This table gives the volume per atom and effective electron mass of 11 crystals of space group R-3m. The figures were calculated, using r2SCAN+D3(BJ) within GPAW. Bear in mind that the mean atomic mass is a property of the formula alone and not an output of the calculations.

| crystal | volume per atom (Å³) | mean atomic mass (u) | electron mass (mₑ) |
|---|---|---|---|
| Bi2TeS2 | 28.7 | 121.9 | 0.18 |
| Bi2Te3 | 34.8 | 160.2 | 0.12 |
| GaP | 20.4 | 50.3 | 0.28 |
| B4PN3 | 11.1 | 14.5 | 0.70 |
| MgCl2 | 21.9 | 31.7 | 0.38 |
| CdCl2 | 24.6 | 61.1 | 0.38 |
| CsRbH2 | 28.9 | 55.1 | 0.49 |
| Li9PN2 | 13.4 | 10.1 | 0.38 |
| AgBiF4 | 15.4 | 65.5 | 0.76 |
| Bi2Se3 | 28.9 | 131.0 | 0.15 |
| NaBiS2 | 23.3 | 74.0 | 0.27 |

Of the crystals listed, AgBiF4 has the largest effective electron mass (0.76 mₑ) and Bi2Te3 the smallest (0.12 mₑ). There is a tendency, rather than a strict rule, for a higher mean atomic mass to accompany a smaller effective electron mass. The trend does not hold for AgBiF4 and MgCl2. Although the mean atomic mass of AgBiF4 is higher (65.5 u against 31.7 u), its effective electron mass of 0.76 mₑ is larger than the 0.38 mₑ of MgCl2.